### Table of effective electron mass and mean nearest-neighbour distance for crystals of space group C2/m

The values of effective electron mass and mean nearest-neighbour distance in this table are calculated, not measured. They come from rev-vdW-DF2 runs in VASP for 10 crystals of space group C2/m. Unlike the other columns, the mean atomic mass follows directly from the formula.

```
crystal      electron mass (mₑ)  mean atomic mass (u)  mean nearest-neighbour distance (Å)
W2TeS3                    0.564                    99                                2.466
MoTeSe                    0.558                   101                                2.602
MnPS3                     1.841                    36                                2.149
Bi2S3                     0.206                   103                                2.644
Hf2PtS6                   1.131                    83                                2.479
Bi6Te3Se4S2               0.129                   134                                2.896
MnPSe3                    1.514                    65                                2.323
As2Se3                    0.110                    77                                2.549
Sb2S3                     0.239                    68                                2.526
Cd3Bi2S2Cl8               0.765                    74                                2.622
```

Of all entries, MnPS3 shows the largest effective electron mass (1.841 mₑ). The smallest effective electron mass belongs to As2Se3 (0.110 mₑ). Sorting by effective electron mass roughly sorts by mean nearest-neighbour distance in the opposite direction. The match is not exact. Cd3Bi2S2Cl8 has a larger effective electron mass than Sb2S3, at 0.765 mₑ against 0.239 mₑ. Yet its mean nearest-neighbour distance is larger, at 2.622 Å against 2.526 Å.